Calculated Young's modulus, lattice parameter a and elastic constant C13 for crystals of space group P4/mmm that contain arsenic

The table contains 9 crystals of space group P4/mmm that contain arsenic together with their Young's modulus, lattice parameter a and elastic constant C13, which were calculated with PBEsol in VASP 6.6.1.

| crystal | Young's modulus (GPa) | a (Å) | C13 (GPa) |
|---|---|---|---|
| CaMg2AsN | 154.34 | 4.228 | 27 |
| YScAs2 | 135.13 | 3.962 | 27 |
| YAlAs2 | 100.74 | 3.921 | 32 |
| Ca2AsH | 80.70 | 4.709 | 12 |
| GaAlAs2 | 62.78 | 3.741 | 49 |
| CsMg4As2P | 50.40 | 4.414 | 11 |
| KZn4As3 | 44.09 | 4.102 | 18 |
| RbMg4As2P | 43.25 | 4.396 | 9 |
| KMg4As2P | 32.50 | 4.379 | 8 |

Of all the crystals in the table, GaAlAs2 had the highest elastic constant C13 (49 GPa), and KMg4As2P had the lowest elastic constant C13 (8 GPa). When the crystals were compared, those with a larger lattice parameter a mostly had a lower elastic constant C13. The trend was broken by Ca2AsH and KMg4As2P: although the lattice parameter a of Ca2AsH (4.709 Å) was larger than that of KMg4As2P (4.379 Å), its elastic constant C13 (12 GPa) was higher than that of KMg4As2P (8 GPa). Splitting the table into the 3 crystals that contain phosphorus and the rest gave a mean elastic constant C13 of 9 GPa for the first group and 28 GPa for the second.